# Crystals of space group P2/m that contain oxygen and their lattice parameter b and lattice parameter c

Listed here are 6 crystals of space group P2/m that contain oxygen with their lattice parameter b and lattice parameter c, calculated with LDA in CP2K. Mean atomic masses are taken from the formulas, not from the calculations.

```
crystal    mean atomic mass (u)  b (Å)   c (Å)
Mg4ZnCdO6                 30.92  3.027  7.4735
ScAlCu2O4                 32.88  2.990  5.8665
Sc4CCl4O                  34.96  3.314  8.5934
AlGaCu2O4                 35.97  2.881  5.8898
AlInCu2O4                 41.61  3.033  5.9359
Y4AsClO4                  53.00  3.767  6.6421
```

At 3.767 Å, the lattice parameter b of Y4AsClO4 is the largest in the set. The lattice parameter b of AlGaCu2O4 is the smallest, at 2.881 Å. The lattice parameter c tends to be larger in crystals whose lattice parameter b is larger. An exception is ScAlCu2O4. Its lattice parameter b is larger than that of AlGaCu2O4 (2.990 Å against 2.881 Å), but its lattice parameter c is smaller: 5.8665 Å against 5.8898 Å. Mg4ZnCdO6 and AlInCu2O4 are close in lattice parameter b (3.027 Å, 3.033 Å) but not in lattice parameter c (7.4735 Å, 5.9359 Å).